# Computed distance to the site's neighbours and change in volume per atom for scandium-doped crystals

Listed here are distance to the site's neighbours and change in volume per atom for 13 scandium-doped crystals. The values were obtained from calculations with MACE-MPA-0 in MACE.

```
crystal     crystal structure                                                                defect  mean distance to neighbours (Å)  change in volume (%)
WO3                    P6/mmm                                            Sc-doped, cell of 24 atoms                             2.07                  3.76
ZrO2                 P4_2/nmc                                            Sc-doped, cell of 24 atoms                             2.10                  0.35
BaZrO3                 I4/mcm                                            Sc-doped, cell of 30 atoms                             2.14                 -0.20
TaSiC2                   P3m1                                            Sc-doped, cell of 48 atoms                             2.20                  0.62
CaH2                     Pnma                                            Sc-doped, cell of 24 atoms                             2.20                 -3.82
CaF2                   I4/mmm     Sc-doped, +1% biaxial strain in the (001) plane, cell of 24 atoms                             2.30                 -0.83
NiSi2                fluorite                                            Sc-doped, cell of 24 atoms                             2.63                  4.48
Ti3PtSi4                   Pm                                            Sc-doped, cell of 32 atoms                             2.68                  1.38
TiSi                     Cmmm                                            Sc-doped, cell of 32 atoms                             2.82                  0.94
Ti2Pt2SiGe                R3m  Sc-doped, −0.8% biaxial strain in the (0001) plane, cell of 24 atoms                             2.85                  0.56
Au                        fcc                                            Sc-doped, cell of 27 atoms                             2.93                  0.31
Ti                        hcp                                            Sc-doped, cell of 36 atoms                             2.94                  0.57
SrCd2As2                P-3m1  Sc-doped, +1.2% biaxial strain in the (0001) plane, cell of 30 atoms                             2.99                 -2.39
```

Within this set, the change in volume per atom and the distance to the site's neighbours vary without a clear connection. At the top of the range in distance to the site's neighbours stands Sc-doped SrCd2As2 with 2.99 Å. At the bottom stands Sc-doped WO3 with 2.07 Å.